The table lists the maximum gap near the Fermi level and outward shift of the neighbours of 11 point defects in crystals that contain selenium, calculated with rVV10 in the unnamed plane-wave code.

```
crystal        crystal structure                                              defect  max. gap near the Fermi level (eV)  mean outward shift of neighbours (Å)
Ge2Sn2Se3S                    Pm          Ge vacancy (site 2 of 4), cell of 31 atoms                                0.67                                   0.2
Ge4TeSe2S                     Pm                 Ge-on-Te antisite, cell of 32 atoms                                0.26                                  −0.1
W4Te7Se                     P3m1   Se-on-Te antisite (site 6 of 7), cell of 36 atoms                                0.48                                  −0.1
W2Mo2Se5S3                  P3m1          Se vacancy (site 1 of 5), cell of 35 atoms                                0.36                                   0.0
WMoTe2Se2                   P3m1    Mo-on-W antisite (site 1 of 2), cell of 36 atoms                                0.49                                   0.0
PbAs2Te2Se2                 R-3m                 As-on-Pb antisite, cell of 28 atoms                                0.24                                  −0.1
Mo2Te3Se                    P3m1   Se-on-Te antisite (site 1 of 3), cell of 24 atoms                                0.52                                   0.0
Li3AlGa2Se3S3                 Cm          Li vacancy (site 2 of 2), cell of 35 atoms                                0.61                                   0.0
Zr3TiSe3S5                  P3m1   Ti-on-Zr antisite (site 3 of 3), cell of 36 atoms                                0.25                                  −0.1
WMo3Te4Se4                  Imm2  Mo-on-Te antisite (next to 3 Mo), cell of 24 atoms                                0.32                                  −0.2
GeSnSe2                   Pmn2_1         Se vacancy (next to 3 Ge), cell of 31 atoms                                0.33                                  −0.4
```

The values of maximum gap near the Fermi level span from 0.67 eV for the Ge vacancy in Ge2Sn2Se3S down to 0.24 eV for the As-on-Pb antisite in PbAs2Te2Se2. The outward shift of the neighbours and the maximum gap near the Fermi level tend to rise together across the table. The tendency does not hold for the As-on-Pb antisite in PbAs2Te2Se2 and the Se vacancy in GeSnSe2. Although the As-on-Pb antisite in PbAs2Te2Se2 has a larger outward shift of the neighbours, −0.1 Å against −0.4 Å, its maximum gap near the Fermi level of 0.24 eV is smaller than the 0.33 eV of the Se vacancy in GeSnSe2.